The following table gives calculated values for the outward shift of the neighbours, density of states near the Fermi level and defect formation energy of 8 point defects in crystals that contain hafnium. All values come from PBEsol calculations performed in the unnamed code.

<table>
<tr><th>crystal</th><th>crystal structure</th><th>defect</th><th>mean outward shift of neighbours (Å)</th><th>DOS within 0.4 eV of the Fermi level (states/eV per atom)</th><th>defect formation energy (eV)</th></tr>
<tr><td>HfTa2NbC4</td><td>C2/m</td><td>Hf-on-Ta antisite, cell of 32 atoms</td><td>0.032</td><td>0.29</td><td>-0.6</td></tr>
<tr><td>HfTa2Nb3N6</td><td>Amm2</td><td>Nb-on-Ta antisite (site 2 of 2), cell of 24 atoms</td><td>0.014</td><td>0.28</td><td>-0.2</td></tr>
<tr><td>HfTaNb4N6</td><td>Amm2</td><td>Ta-on-Nb antisite (site 1 of 4), cell of 24 atoms</td><td>-0.013</td><td>0.28</td><td>0.1</td></tr>
<tr><td>HfCoNiSi2</td><td>C2/m</td><td>Ni vacancy, cell of 29 atoms</td><td>-0.231</td><td>0.59</td><td>1.3</td></tr>
<tr><td>Hf6Al2CN</td><td>C2/m</td><td>Al-on-Hf antisite (next to 1 C and 1 N), cell of 30 atoms</td><td>0.016</td><td>0.53</td><td>1.6</td></tr>
<tr><td>HfTiGa4</td><td>I-4m2</td><td>Hf vacancy, cell of 23 atoms</td><td>-0.074</td><td>0.38</td><td>2.2</td></tr>
<tr><td>HfTiSi4</td><td>P2_1/m</td><td>Hf vacancy, cell of 23 atoms</td><td>-0.114</td><td>0.30</td><td>3.4</td></tr>
<tr><td>HfTi7N4</td><td>Amm2</td><td>Ti vacancy (site 3 of 4), cell of 23 atoms</td><td>0.029</td><td>0.61</td><td>4.2</td></tr>
</table>

At the upper end of the range of defect formation energies stands the Ti vacancy in HfTi7N4 with 4.2 eV, and at the lower end the Hf-on-Ta antisite in HfTa2NbC4 with -0.6 eV. As a rule, those crystals whose density of states near the Fermi level is higher also have a defect formation energy that is higher. Not every pair follows the trend. The Ni vacancy in HfCoNiSi2, whose density of states near the Fermi level is higher than that of the Hf vacancy in HfTiSi4 (0.59 states/eV per atom versus 0.30 states/eV per atom), has a defect formation energy of 1.3 eV, which is lower than the 3.4 eV found for the Hf vacancy in HfTiSi4. All defects considered are neutral, with energies given for atoms exchanged with the pure elements.